# Crystals of space group P4mm: maximum zone-centre phonon frequency without LO shift and mean nearest-neighbour distance

Below are maximum zone-centre phonon frequency without LO shift and mean nearest-neighbour distance of 17 crystals of space group P4mm. None of the values is measured. They were computed in SevenNet with SevenNet-l3i5+D3(BJ). The mean atomic mass column needs no calculation. The formula alone fixes it.

\begin{tabular}{lrrr}
\hline
crystal & max. phonon at Γ, no LO shift (cm⁻¹) & mean atomic mass (u) & mean nearest-neighbour distance (Å) \\
\hline
SrHfSe3 & 243 & 100.6 & 2.686 \\
SrHfS3 & 373 & 72.5 & 2.574 \\
CaSnO2 & 428 & 47.7 & 2.214 \\
Sr2SnPbF8 & 450 & 54.4 & 2.307 \\
LuScI2O2 & 527 & 84.3 & 2.512 \\
BaTiO3 & 532 & 46.6 & 2.099 \\
SrTiO3 & 533 & 36.7 & 2.093 \\
NaAgHI & 593 & 64.7 & 2.582 \\
CaTiO3 & 639 & 27.2 & 1.991 \\
RbNaHI & 669 & 59.1 & 2.688 \\
SrTiSnPbO6 & 747 & 55.7 & 2.111 \\
SrTi2PbO6 & 758 & 48.7 & 2.050 \\
MgGeO3 & 758 & 29.0 & 1.866 \\
NaTi2BiO6 & 774 & 42.4 & 1.963 \\
ScAl2GaN4 & 784 & 28.1 & 2.001 \\
YScAl2N4 & 829 & 30.5 & 1.987 \\
Na2TaNbO6 & 875 & 41.6 & 2.074 \\
\hline
\end{tabular}

- No crystal here exceeds Na2TaNbO6 in maximum zone-centre phonon frequency without LO shift, at 875 cm⁻¹. None falls below SrHfSe3, at 243 cm⁻¹.
- The trend is negative. A higher maximum zone-centre phonon frequency without LO shift usually comes with a smaller mean nearest-neighbour distance.
- Not every pair fits. For RbNaHI, the maximum zone-centre phonon frequency without LO shift is 669 cm⁻¹, higher than the 428 cm⁻¹ of CaSnO2. Its mean nearest-neighbour distance of 2.688 Å is larger than the 2.214 Å of CaSnO2.
- Mean maximum zone-centre phonon frequency without LO shift: 517 cm⁻¹ for the 6 crystals that contain strontium, 673 cm⁻¹ for all others.

Whether each crystal can be made is not shown here. Some are purely hypothetical.